This table covers 19 single layers. Their electron affinity and minimum direct gap were calculated in VASP at the r2SCAN+D4 level. Prior to these calculations, each structure was relaxed using r2SCAN+D3(BJ).

```
crystal    electron affinity (eV)  minimum direct gap (eV)
LiHO                          0.7                      4.7
MgCdH4O4                      1.2                      3.3
AlClO                         1.3                      7.2
InSbS                         3.4                      2.2
GaSe                          3.5                      2.7
Cd3Br4Cl2                     3.6                      4.2
CdCl2                         3.7                      4.7
CdI2                          3.7                      3.1
SbBr3                         3.8                      3.5
As                            3.8                      1.1
In2Te5                        3.9                      1.6
InTeI                         4.0                      2.4
HgI2                          4.2                      2.2
BiSb5Te9                      4.2                      1.0
BiSbTe2Se                     4.3                      1.3
BiSbTeSe2                     4.7                      1.3
Sb2Se3                        4.8                      1.0
AgNO2                         5.1                      2.1
In2S3                         5.8                      1.6
```

Crystals with a larger minimum direct gap tend to have a smaller electron affinity. Compare SbBr3 and InSbS: SbBr3 has the larger minimum direct gap, 3.5 eV against 2.2 eV, yet its electron affinity of 3.8 eV is larger than the 3.4 eV found for InSbS. For the 3 crystals that contain chlorine, the mean minimum direct gap is 5.4 eV, compared with 2.2 eV for all other entries.